For 11 crystals of space group C2/m that contain nitrogen, the transverse speed of sound, bulk modulus and density were calculated with PBE, using the unnamed plane-wave code. The results are collected in the table that follows.

```
crystal,transverse speed of sound (km/s),bulk modulus (GPa),density (g/cm³)
Ti2AlN3,6.11,262.3,4.907
Sc4InN5,5.04,189.8,5.135
WMo3N4,4.57,356.1,10.846
YAl5N6,5.70,216.1,4.448
Ti6AlN7,5.96,271.0,5.175
Sc4GaN5,5.20,196.7,4.747
Sc4AlN5,5.93,202.9,4.207
Nb3Cr2N5,4.11,272.1,7.442
YSc5N6,5.62,188.5,4.572
ZrHfN2,3.80,255.8,10.346
Ga3AlN4,4.82,220.7,6.451
```

The highest transverse speed of sound in the table belongs to Ti2AlN3 (6.11 km/s), the lowest to ZrHfN2 (3.80 km/s). A higher transverse speed of sound usually goes along with a lower density, although the pattern is not strict. The tendency does not hold everywhere. For Ti2AlN3, the transverse speed of sound is 6.11 km/s, above the 5.70 km/s of YAl5N6, but the density of Ti2AlN3, 4.907 g/cm³, is higher than that of YAl5N6, 4.448 g/cm³. The sequence Sc4AlN5 5.93 km/s, Sc4GaN5 5.20 km/s, Sc4InN5 5.04 km/s exchanges one element for the next one down its group, and the transverse speed of sound decreases steadily along the way. Averaged over the 5 crystals that contain aluminium, the transverse speed of sound is 5.70 km/s. For the remainder, the average is 4.72 km/s.